Comparing point defects in crystals that contain tungsten by change in volume per atom, distance to the site's neighbours and substitution energy

The table below lists the change in volume per atom, distance to the site's neighbours and substitution energy of 14 point defects in crystals that contain tungsten, all calculated with PET-MAD-S 1.6 in UPET 0.3.1.

```
crystal     crystal structure                                                                defect  change in volume (%)  mean distance to neighbours (Å)  substitution energy (eV)
WB4                      Immm   Si-doped, +1.5% biaxial strain in the (001) plane, cell of 40 atoms                   1.0                             2.07                     1.276
W2MoSi4Ge2               Fmm2                                            Ti-doped, cell of 27 atoms                   0.2                             2.64                    -0.489
NbW2CN2                 P-6m2  Bi-doped, −2.4% biaxial strain in the (0001) plane, cell of 24 atoms                   1.9                             2.37                     6.968
ReWO6                   Fm-3m                                             V-doped, cell of 32 atoms                  -1.3                             1.89                     0.608
W2Si3Ge                  Cmmm                                             V-doped, cell of 24 atoms                  -0.9                             2.57                    -0.412
WSi2C3                   P3m1                                             B-doped, cell of 48 atoms                   1.0                             1.92                     2.016
WN                    WC type                                            Ru-doped, cell of 36 atoms                   0.5                             2.35                     0.636
AlOs2W                Heusler                                            Pb-doped, cell of 32 atoms                   2.1                             2.75                     4.921
TaWMoN3                  P3m1                                             V-doped, cell of 24 atoms                  -1.2                             2.15                    -2.658
TaAl5CuW               P4/mmm                                            Ag-doped, cell of 32 atoms                   1.4                             2.79                     0.860
TiW7                     P2/m                                            Zr-doped, cell of 32 atoms                   0.9                             2.80                     0.842
WMo2                CdI2 type                                            Ta-doped, cell of 27 atoms                   0.3                             2.77                    -0.399
HfWCN                    P3m1                                             F-doped, cell of 36 atoms                   0.5                             2.35                    -0.141
Ti2Al9W                P4/mmm                                            Ga-doped, cell of 24 atoms                  -0.1                             2.80                     0.000
```

Of all crystals in the table, Bi-doped NbW2CN2 has the highest substitution energy (6.968 eV) and V-doped TaWMoN3 the lowest substitution energy (-2.658 eV). There is a rough trend that the change in volume per atom is larger where the substitution energy is higher. V-doped ReWO6 and Ti-doped W2MoSi4Ge2 go the other way. Although the substitution energy of V-doped ReWO6 (0.608 eV) is higher than that of Ti-doped W2MoSi4Ge2 (-0.489 eV), the change in volume per atom of V-doped ReWO6 (-1.3 %) is smaller than that of Ti-doped W2MoSi4Ge2 (0.2 %). The same happens with Ga-doped Ti2Al9W and Ta-doped WMo2. Of the two, Ga-doped Ti2Al9W has the higher substitution energy (0.000 eV vs. -0.399 eV), while its change in volume per atom (-0.1 %) is smaller than that of Ta-doped WMo2 (0.3 %). Crystals that contain molybdenum (3 of them) have a mean substitution energy of -1.182 eV, compared with 1.598 eV for the others. These are neutral defects, with energies given for exchange of atoms with the pure elements.